# Calculated change in volume per atom and density of states near the Fermi level of point defects in crystals that contain titanium

The table lists the change in volume per atom and density of states near the Fermi level of 12 point defects in crystals that contain titanium, calculated with PBE in VASP.

| crystal | crystal structure | defect | change in volume (%) | DOS within 0.4 eV of the Fermi level (states/eV per atom) |
|---|---|---|---|---|
| TiTaMo6 | P4/mmm | Pb-doped, cell of 32 atoms | 1.487 | 0.704 |
| Hf2Ti3N5 | R-3m | 6.67% C | 0.539 | 0.372 |
| NaTi2O3 | P-3m1 | 8.33% F | 2.348 | 0.422 |
| TiTaSi2C4 | P3m1 | 25% P | −0.834 | 0.360 |
| Ti2RuRe | Heusler | Cr-doped, cell of 32 atoms | −0.025 | 0.605 |
| Ti2O | CdI2 type | 25% W | 1.615 | 0.591 |
| Zr2HfTiN4 | R3m | C-doped, cell of 32 atoms | 0.422 | 0.342 |
| TiNb2Mo5 | Cm | 20% Ta, −2.4% biaxial strain in the (001) plane | 1.604 | 0.797 |
| TiNbCo4 | F-43m | Mo-doped, cell of 24 atoms | −0.657 | 1.561 |
| TiNb2CN2 | I4mm | 10% O | 0.517 | 0.424 |
| Ti2AlC | P6_3/mmc | Ga-doped, cell of 32 atoms | −0.163 | 0.403 |
| Ti3CoRuMo | P4mm | 8.33% Ta, +0.5% biaxial strain in the (001) plane | 0.334 | 0.769 |

No clear relation between the change in volume per atom and the density of states near the Fermi level is seen in this table. Of the listed crystals, 3 contain carbon. Their mean change in volume per atom is −0.160 %, against 0.852 % for the remainder.